## The lattice parameter a and band gap of crystals of space group P4mm

The 10 crystals of space group P4mm in the following table are characterised by their lattice parameter a and band gap, each value being the result of a calculation with MS2 in VASP.

```
crystal     a (Å)  band gap (eV)
MgTiO3      3.702          3.297
CoNiSiGe    2.795          0.000
MgHfO3      3.936          2.294
TiGeO3      3.780          1.760
Pd2SiGe     3.391          0.000
Li2PbBiN    3.317          0.000
BaTiO3      4.002          2.086
SnPbO3      4.065          1.705
Fe5Co3NiPt  2.771          0.000
CoRuSiGe    2.907          0.000
```

The band gap and the lattice parameter a tend to go together: where the band gap is larger, the lattice parameter a is mostly larger as well. Compare MgTiO3 and SnPbO3. Although the band gap of MgTiO3 is larger (3.297 eV against 1.705 eV), its lattice parameter a (3.702 Å) is smaller than the 4.065 Å of SnPbO3. Averaged over the 5 crystals that contain oxygen, the band gap comes to 2.228 eV, compared with 0.000 eV for the remainder.